**Gap between filled and empty levels and maximum atomic spin moment of point defects in crystals that contain sodium: Calculated Values**

The gap between filled and empty levels and maximum atomic spin moment of 7 point defects in crystals that contain sodium were computed in Quantum ESPRESSO 7.5 at the PBEsol level and are listed here. The crystal structures were relaxed beforehand with PBE.

| crystal | crystal structure | defect | gap between filled and empty levels (eV) | max. spin moment of an atom (μB) |
|---|---|---|---|---|
| Na3BN2 | P2_1/c | Hg-doped, cell of 24 atoms | 0.04 | 0.36 |
| NaBiBr2F2 | P4mm | Br-on-Na antisite, +2% biaxial strain in the (001) plane, cell of 24 atoms | 0.39 | 0.88 |
| Na5ReO6 | C2/m | Na vacancy (site 3 of 3), cell of 35 atoms | 0.00 | 0.16 |
| NaNbO3 | R3c | 16.7% N | 0.00 | 0.57 |
| NaYF4 | R-3m | 6.25% O | 0.82 | 0.76 |
| Na2TaNbO6 | R-3 | Na-on-Nb antisite, cell of 40 atoms | 0.00 | 0.38 |
| NaH | I4/mmm | Na vacancy, +1% biaxial strain in the (001) plane, cell of 31 atoms | 0.00 | 0.07 |

Crystals with a larger maximum atomic spin moment mostly have a larger gap between filled and empty levels as well. Compare NaNbO3 with 16.7% N with Hg-doped Na3BN2: the maximum atomic spin moment is 0.57 μB against 0.36 μB, while the gap between filled and empty levels is 0.00 eV against 0.04 eV, so NaNbO3 with 16.7% N has the smaller gap between filled and empty levels despite the larger maximum atomic spin moment. At 0.88 μB, the maximum atomic spin moment of the Br-on-Na antisite in NaBiBr2F2 is the largest in the set, and at 0.07 μB, that of the Na vacancy in NaH is the smallest.